The table below gives the surface energy and work function of 15 films that contain antimony, as calculated with PBEsol in VASP 6.6.1.

```
crystal            crystal structure    film  surface energy (J/m²)  work function (eV)
HfTiCo2Sb2(11-20)                R3m   6.3 Å                  2.019                 4.2
LuNiSb(110)             half-Heusler   8.7 Å                  1.526                 3.7
NbSb2(010)                      C2/m   3.6 Å                  1.263                 4.6
OsSbSe(001)                   P2_1/c   5.9 Å                  1.195                 4.7
PdSb(11-20)                NiAs type   4.1 Å                  0.746                 4.3
BaZnPdSb2(110)                P4/nmm   4.8 Å                  0.707                 3.5
Ca2Sb(100)                    I4/mmm   7.1 Å                  0.700                 3.0
AlGaSbP(11-20)                   R3m   6.3 Å                  0.637                 5.0
NiSbS(001)                     P2_13   8.8 Å                  0.620                 4.6
AlIn2Sb2P(010)                  Imm2   6.6 Å                  0.589                 4.7
AlSb(110)                       Cmcm   8.4 Å                  0.487                 4.9
LiSnSb(100)                   Cmc2_1   4.3 Å                  0.473                 3.8
MgSb2(001)                    P2_1/m   8.4 Å                  0.459                 3.9
BiSb3Te5Se(010)                   Cm   6.4 Å                  0.398                 4.7
Ga3SbS4(100)                  I4/mmm  10.8 Å                  0.259                 4.1
```

For the crystals listed, knowledge of the work function gives little indication of the surface energy.